### Crystals that contain indium: minimum optical phonon frequency, density, transverse speed of sound and volume per atom

Below are calculated values of the minimum optical phonon frequency, density, transverse speed of sound and volume per atom for 7 crystals that contain indium. The method throughout was SevenNet-l3i5, run in SevenNet.

| crystal | min. optical phonon at Γ (cm⁻¹) | density (g/cm³) | transverse speed of sound (km/s) | volume per atom (Å³) |
|---|---|---|---|---|
| InCoO3 (cubic perovskite) | -169 | 7.2 | 2.86 | 10.2 |
| Sc3Al2InN6 (Cm) | 100 | 5.0 | 4.25 | 10.8 |
| MgIn2GeO6 (R3) | 134 | 6.1 | 3.44 | 11.5 |
| Sc4InN5 (Immm) | 113 | 5.1 | 4.76 | 11.8 |
| InAg2AuPd (R3m) | 40 | 11.4 | 1.25 | 18.5 |
| In4AsP2N (R3m) | 43 | 5.2 | 2.30 | 24.2 |
| GaIn2Sb3 (P3m1) | 28 | 5.3 | 1.60 | 34.5 |

The transverse speed of sound is highest for Sc4InN5 (4.76 km/s) and lowest for InAg2AuPd (1.25 km/s). Transverse speed of sound and density broadly run against each other here: a higher transverse speed of sound usually comes with a lower density. It does not hold for InCoO3 against GaIn2Sb3: transverse speed of sound 2.86 km/s against 1.60 km/s, but density 7.2 g/cm³ against 5.3 g/cm³, so the density of InCoO3 is higher. Taking only the 3 crystals that contain nitrogen gives a mean transverse speed of sound of 3.77 km/s. The rest of the table gives 2.29 km/s. A minus sign on a phonon frequency in this table marks it as imaginary, and a structure with such a frequency is not stable in this form. A caution: some of these crystals exist only on paper, and calculations like these cannot show whether they can be made.